Crystals that contain zinc: maximum zone-centre phonon frequency without LO shift, density and mean nearest-neighbour distance

The maximum zone-centre phonon frequency without LO shift, density and mean nearest-neighbour distance in the following table were computed in UPET with PET-MAD-S 1.6+D3(BJ), for 13 crystals that contain zinc.

| crystal | structure | max. phonon at Γ, no LO shift (cm⁻¹) | density (g/cm³) | mean nearest-neighbour distance (Å) |
|---|---|---|---|---|
| Zn4Te2SeS | Amm2 | 279.3 | 5.4 | 2.446 |
| Zn2Cd2SeS3 | Pmm2 | 318.3 | 4.8 | 2.423 |
| Zn4SnSe2S3 | R3m | 334.9 | 4.6 | 2.397 |
| MgZnNF | P-6m2 | 460.2 | 4.3 | 2.017 |
| ZnO | zinc blende | 397.2 | 5.8 | 1.964 |
| MgZnO2 | P-4m2 | 555.8 | 4.3 | 1.963 |
| Zn3Te2S | I-4m2 | 273.0 | 5.4 | 2.499 |
| ZnHg3Te4 | P-43m | 173.7 | 7.4 | 2.709 |
| ZnPbTe2 | P-6m2 | 229.9 | 5.7 | 2.769 |
| ZnAlGaO4 | R3m | 759.1 | 5.3 | 1.919 |
| Zn2InCuSe4 | I-42m | 220.9 | 5.6 | 2.437 |
| Zn5Te3Se2 | R3m | 230.6 | 5.6 | 2.524 |
| Zn3HgTe2Se2 | Pmm2 | 216.0 | 6.3 | 2.537 |

The lowest maximum zone-centre phonon frequency without LO shift belongs to ZnHg3Te4, at 173.7 cm⁻¹. The highest belongs to ZnAlGaO4, at 759.1 cm⁻¹. On the whole, the maximum zone-centre phonon frequency without LO shift tends to be lower where the mean nearest-neighbour distance is larger. Zn3Te2S and Zn2InCuSe4 go against this. The mean nearest-neighbour distance of Zn3Te2S is larger (2.499 Å against 2.437 Å), but its maximum zone-centre phonon frequency without LO shift is higher than that of Zn2InCuSe4 (273.0 cm⁻¹ against 220.9 cm⁻¹). For the 3 crystals that contain oxygen, the average maximum zone-centre phonon frequency without LO shift is 570.7 cm⁻¹. For all the others it is 273.7 cm⁻¹.